### Screening of films with (110) faces by work function and density of states near the Fermi level

Using the unnamed code with r2SCAN+SOC, we computed the work function and density of states near the Fermi level for a set of 14 films with (110) faces, listed in the table that follows. The crystal structures were relaxed beforehand with PBEsol.

| crystal | crystal structure | film | work function (eV) | DOS within 0.2 eV of the Fermi level (states/eV per atom) |
|---|---|---|---|---|
| Au(110) | fcc | 7.2 Å | 4.96 | 0.320 |
| Ga5Pt6Ge(110) | – | 10 Å, Ge at the surface | 4.90 | 0.367 |
| WMoSi4(110) | Imma | 7.8 Å | 4.88 | 0.398 |
| Al2RhOs(110) | Heusler | 4.2 Å | 4.82 | 0.910 |
| TiAlRu2(110) | Heusler | 12.8 Å | 4.61 | 0.668 |
| W6Mo(110) | C2/m | 13.0 Å | 4.61 | 0.585 |
| Ti2CuAg(110) | P4mm | 8.9 Å | 4.41 | 0.777 |
| Al4CuW(110) | Cmme | 6.7 Å | 4.32 | 0.559 |
| TiNbSi4(110) | F222 | 8.3 Å | 4.22 | 0.414 |
| WSi2(110) | I4/mmm | 15.9 Å | 4.22 | 0.332 |
| Mo6C5(110) | C2/m | 8.8 Å | 4.02 | 0.414 |
| LaPbSe2(110) | – | 8 Å, Pb at the surface | 3.88 | 0.418 |
| LaAg2(110) | Imma | 6.0 Å | 3.29 | 0.902 |
| LaYSe2(110) | – | 8 Å, Y at the surface | 2.87 | 0.538 |

Across this set, knowing the density of states near the Fermi level of a crystal says little about its work function. Take Al2RhOs(110) and LaAg2(110). Their density of states near the Fermi level is almost the same, 0.910 states/eV per atom and 0.902 states/eV per atom, but the work function comes out clearly different, 4.82 eV and 3.29 eV.